Calculated distance to the site's neighbours and maximum gap near the Fermi level for point defects in crystals that contain zinc

Here we report the distance to the site's neighbours and maximum gap near the Fermi level for 13 point defects in crystals that contain zinc, all calculated with r2SCAN using VASP.

```
crystal	crystal structure	defect	mean distance to neighbours (Å)	max. gap near the Fermi level (eV)
MgZn4O5	I-4m2	12.5% Al	1.7922	1.52
Mg2ZnO3	P-6m2	In-doped, cell of 48 atoms	2.1503	2.19
ZnSnO3	R3c	Cd-doped, cell of 40 atoms	2.1581	1.87
ZnS	P6_3mc	4.17% P	2.3078	2.40
ZnAlAsSe	R3m	P-doped, cell of 28 atoms	2.3144	2.12
Zn2PHO5	P-1	12.5% Sb	2.3903	1.92
Zn3Cd5Se4S4	Cm	10% Ga	2.3947	1.01
Mg4Zn3O7	R3m	25% Ag	2.4420	1.25
ZnSe	wurtzite	Pt-doped, cell of 36 atoms	2.5027	0.68
ZnCd4Se5	I-4m2	20% P	2.5504	0.93
Zn3SeS2	Cm	8.33% Sb	2.5661	1.36
LiZnP	half-Heusler	Pb-doped, cell of 48 atoms	2.7276	1.44
Zn2TeSe	R3m	I-doped, cell of 28 atoms	2.8812	1.11
```

A larger maximum gap near the Fermi level generally goes with a smaller distance to the site's neighbours in this table. Compare Pb-doped LiZnP with Zn3Cd5Se4S4 with 10% Ga: Pb-doped LiZnP has a larger maximum gap near the Fermi level (1.44 eV against 1.01 eV), and still its distance to the site's neighbours is larger (2.7276 Å against 2.3947 Å). ZnS with 4.17% P also breaks the tendency: its maximum gap near the Fermi level of 2.40 eV is larger than the 1.52 eV of MgZn4O5 with 12.5% Al, yet its distance to the site's neighbours of 2.3078 Å is larger than the 1.7922 Å of MgZn4O5 with 12.5% Al. The mean maximum gap near the Fermi level is 1.20 eV among the 6 crystals that contain selenium and 1.80 eV among the others. Pt-doped ZnSe shows the smallest maximum gap near the Fermi level (0.68 eV), while ZnS with 4.17% P shows the largest (2.40 eV).